Survey of maximum zone-centre phonon frequency without LO shift, minimum optical phonon frequency, elastic constant C12 and Young's modulus in crystals that contain niobium

This table brings together the maximum zone-centre phonon frequency without LO shift, minimum optical phonon frequency, elastic constant C12 and Young's modulus of 18 crystals that contain niobium. The numbers come from calculations with PBEsol in Quantum ESPRESSO.

| crystal | max. phonon at Γ, no LO shift (cm⁻¹) | min. optical phonon at Γ (cm⁻¹) | C12 (GPa) | Young's modulus (GPa) |
|---|---|---|---|---|
| NbN (I4_1md) | 587 | 222.84 | 157.98 | 601.6 |
| LiNbO3 (P6_3) | 840 | 182.16 | 97.91 | 224.0 |
| NbAl3 (I4/mmm) | 359 | 173.29 | 101.03 | 261.0 |
| NbAlCo2 (P4/mmm) | 353 | 168.65 | 142.65 | 261.1 |
| NbWSi4 (P4/mmm) | 408 | 165.60 | 147.66 | 401.5 |
| NbPd3 (I4/mmm) | 212 | 155.42 | 200.99 | 252.7 |
| NbRh3 (Cu3Au type) | 222 | 155.27 | 202.64 | 415.2 |
| NbIr (P4/mmm) | 208 | 150.28 | 145.40 | 307.7 |
| TaNbC (P3m1) | 652 | 149.40 | 159.50 | 324.3 |
| NbZn3 (Cu3Au type) | 252 | 149.24 | 103.37 | 208.3 |
| NbTlPt (half-Heusler) | 180 | 149.10 | 131.94 | 147.3 |
| LiNbO3 (R3c) | 877 | 148.38 | 61.10 | 165.1 |
| HfNb3CN3 (Pm-3m) | 566 | 133.40 | 145.12 | 435.2 |
| Nb2AsC (P6_3/mmc) | 628 | 114.80 | 116.96 | 332.0 |
| Li3NbS4 (P-43m) | 484 | 87.51 | 1.41 | 16.5 |
| KNbO2 (P6_3/mmc) | 664 | 72.19 | 106.62 | 241.9 |
| NbAg3S4 (P-43m) | 387 | 50.28 | 11.66 | 37.7 |
| BaCaNb2O6 (Fm-3m) | 753 | -98.96 | 100.54 | 222.3 |

There is a general tendency for a higher Young's modulus to come with a higher elastic constant C12, with some exceptions. An exception to this trend shows up with NbPd3 and HfNb3CN3. Although NbPd3 has the higher elastic constant C12 of the two (200.99 GPa against 145.12 GPa), its Young's modulus is lower, at 252.7 GPa against 435.2 GPa. Splitting the table helps here: crystals that contain lithium (3 of them) average 53.47 GPa in elastic constant C12, the remaining ones 131.60 GPa.

Some phonon frequencies in the table are negative. These are imaginary frequencies, and they tell us the structure is unstable in the form we computed.